**Calculated mean nearest-neighbour distance and formation energy for crystals of space group P-4m2**

We calculated mean nearest-neighbour distance and formation energy for 9 crystals of space group P-4m2. The method was PBEsol, and the program was VASP. The mean atomic mass is not a result of the calculations. It follows from the formula.

<table>
<tr><th>crystal</th><th>mean nearest-neighbour distance (Å)</th><th>formation energy (eV/atom)</th><th>mean atomic mass (u)</th></tr>
<tr><td>ZrTiO4</td><td>1.9858</td><td>-3.24</td><td>34</td></tr>
<tr><td>Zr2HfSnO8</td><td>2.0545</td><td>-3.09</td><td>51</td></tr>
<tr><td>Hf2GeSnO8</td><td>1.8429</td><td>-2.42</td><td>56</td></tr>
<tr><td>BiSbO4</td><td>2.1795</td><td>-1.18</td><td>66</td></tr>
<tr><td>Na3Ag3I2O2</td><td>2.4523</td><td>-0.77</td><td>68</td></tr>
<tr><td>Al2Co2CuPt</td><td>2.4323</td><td>0.05</td><td>72</td></tr>
<tr><td>ZrHf3S8</td><td>2.5166</td><td>-1.38</td><td>74</td></tr>
<tr><td>CrCuTe2</td><td>2.5545</td><td>0.12</td><td>93</td></tr>
<tr><td>HfSn3Se8</td><td>2.6322</td><td>-0.40</td><td>97</td></tr>
</table>

On the whole, the mean atomic mass follows the mean nearest-neighbour distance upward. One exception involves ZrTiO4 and Hf2GeSnO8. Of the two, ZrTiO4 has the larger mean nearest-neighbour distance, 1.9858 Å to 1.8429 Å. Its mean atomic mass, at 34 u, is lower than the 56 u of Hf2GeSnO8.

The calculations say nothing about whether each crystal can be made. Some are only known on paper.